### Table of lattice thermal conductivity at 300 K and density for crystals of space group R3m that contain antimony

This table holds the lattice thermal conductivity at 300 K and density of 20 crystals of space group R3m that contain antimony. The numbers come from r2SCAN calculations run in the unnamed plane-wave code.

```
crystal,lattice thermal conductivity at 300 K (W/(m K)),density (g/cm³)
Ga5Sb4As,21,5.47
Al5SbAs3P,38,3.60
Ga7Sb2As4P,21,5.23
Ga3B2Sb5,21,5.71
Ga2In5Sb7,10,5.56
In7Sb2As4P,11,5.45
AlGa4Sb5,32,5.24
Al3GaSb4,40,4.51
Ga7Sb3As4,19,5.40
Ga7Sb2As2P3,19,4.96
B5SbAs3P,228,5.07
Al7Sb2As4P,36,3.72
In7Sb3As4,10,5.56
AlIn4Sb5,12,5.35
AlGaIn2Sb4,14,5.26
GaIn6Sb7,11,5.57
Ga5Sb3P2,18,5.09
Ga5SbAs3P,23,5.15
Al2Ga3Sb5,35,4.98
In5SbAs3P,13,5.41
```

- In the series B5SbAs3P 228 W/(m K), Al5SbAs3P 38 W/(m K), Ga5SbAs3P 23 W/(m K), In5SbAs3P 13 W/(m K), one element is replaced by the next one down its group. Each time, the lattice thermal conductivity at 300 K decreases.
- Compare the density and lattice thermal conductivity at 300 K columns. Mostly, where the density is higher, the lattice thermal conductivity at 300 K is lower.
- The trend is not strict. For Ga3B2Sb5 the density is 5.71 g/cm³, for AlIn4Sb5 it is 5.35 g/cm³. So Ga3B2Sb5 has the higher density. But the lattice thermal conductivity at 300 K of Ga3B2Sb5 (21 W/(m K)) is higher than that of AlIn4Sb5 (12 W/(m K)).